**Lattice parameter c and volume per atom of crystals with the rutile structure**

For 11 crystals with the rutile structure, the table gives the lattice parameter c and volume per atom. These values come from calculations with PET-OMAD-S, carried out in UPET 0.3.1. The mean atomic mass comes straight from the formula and is not an outcome of the calculations.

```
crystal  c (Å)  mean atomic mass (u)  volume per atom (Å³)
PbI2     4.754                 153.7                  44.8
Hf2N     3.221                 123.7                  15.1
SnBr2    4.332                  92.8                  35.4
PbCl2    4.386                  92.7                  32.8
WS2      3.211                  82.7                  18.0
Mo2N     2.824                  68.6                  12.1
TeO2     3.424                  53.2                  14.7
NbS2     3.261                  52.3                  19.6
ZrO2     3.237                  41.1                  12.7
CaCl2    4.146                  37.0                  27.7
Li2O     3.050                  10.0                   9.3
```

- Of all the crystals listed, PbI2 has the largest volume per atom (44.8 Å³) and Li2O the smallest (9.3 Å³).
- On the whole, crystals with a larger volume per atom also have a larger lattice parameter c, though the pattern is not without exceptions.
- One exception is WS2 compared with TeO2. Although the volume per atom of WS2 is larger, at 18.0 Å³ against 14.7 Å³, its lattice parameter c of 3.211 Å is smaller than the 3.424 Å of TeO2.
- If we separate out the 3 crystals that contain oxygen, their mean volume per atom is 12.2 Å³, against 25.7 Å³ for the rest.